## Volume per atom, density and density of states near the Fermi level across a set of crystals that contain hafnium

Using rev-vdW-DF2 calculations run in CP2K, the volume per atom, density and density of states near the Fermi level were determined for 8 crystals that contain hafnium. The results are shown below. The mean atomic mass given in the table is not a calculated result but follows directly from the chemical formula.

```
crystal    structure  volume per atom (Å³)  density (g/cm³)  mean atomic mass (u)  DOS within 0.2 eV of the Fermi level (states/eV per atom)
ZrHfSnS6        P3m1                21.831             4.91                 64.53                                                      0.400
ZrHfC2          R-3m                12.569             9.70                 73.43                                                      0.141
ZrHfN2      I4_1/amd                11.720            10.55                 74.43                                                      0.293
Hf2VWSi4        Pmmm                15.593             9.37                 88.01                                                      0.680
ZrHfSiGe          Pm                18.019             8.53                 92.61                                                      0.314
Hf2CN         P4/mmm                11.937            13.32                 95.75                                                      0.215
HfN        rock salt                11.466            13.94                 96.25                                                      0.305
Hf2TeSe2S       P3m1                25.411             7.35                112.43                                                      0.162
```

The two ends of the range in volume per atom are marked by Hf2TeSe2S, with 25.411 Å³, and by HfN, with 11.466 Å³. The volume per atom and the density broadly move in opposite directions. Where the volume per atom is larger, the density is usually lower. Comparing Hf2CN with ZrHfN2 shows a departure from the tendency: Hf2CN has the larger volume per atom (11.937 Å³ versus 11.720 Å³) but the higher density (13.32 g/cm³ versus 10.55 g/cm³). The higher density of Hf2CN compared with ZrHfN2 comes from its heavier atoms, with a mean atomic mass of 95.75 u against 74.43 u. This outweighs the larger volume per atom of Hf2CN, since density is mean atomic mass divided by volume per atom.